The following table presents calculated values of the density of states near the Fermi level and degree of spin polarisation near the Fermi level for 12 crystals that contain vanadium. The calculations were performed in VASP 6.6.1 with optB86b-vdW. Structural relaxation had been carried out beforehand with PBE+D3(BJ), and the resulting structures were used without further change.

```
crystal    structure  DOS within 0.2 eV of the Fermi level (states/eV per atom)  degree of spin polarisation (%)
VSn2Se2S4       P3m1                                                      0.306                               80
VSnSeS3         P3m1                                                      0.456                               72
HfVSe4          C2/m                                                      0.509                               69
VSbSe4          P2/m                                                      0.573                               42
VWS4           P-6m2                                                      0.344                               33
VWTe2Se2        P3m1                                                      0.301                               33
VAlSe4          P2/m                                                      0.445                               31
VMoTe2S2       P-6m2                                                      0.434                               30
VWSe4          P-6m2                                                      0.293                               28
V2Se3S          P3m1                                                      0.475                               26
VSnTe2S2       P-6m2                                                      0.338                               18
VTe2       CdI2 type                                                      0.718                                2
```

The degree of spin polarisation near the Fermi level ranges from 2 % for VTe2 to 80 % for VSn2Se2S4. The degree of spin polarisation near the Fermi level does not appear to follow the density of states near the Fermi level in any consistent way across this set of crystals. Averaged over the 8 crystals that contain selenium, the degree of spin polarisation near the Fermi level is 48 %. For the others, the mean is 21 %. VSn2Se2S4 and VWTe2Se2 have nearly the same density of states near the Fermi level (0.306 states/eV per atom and 0.301 states/eV per atom), yet their degree of spin polarisation near the Fermi level differs clearly (80 % against 33 %).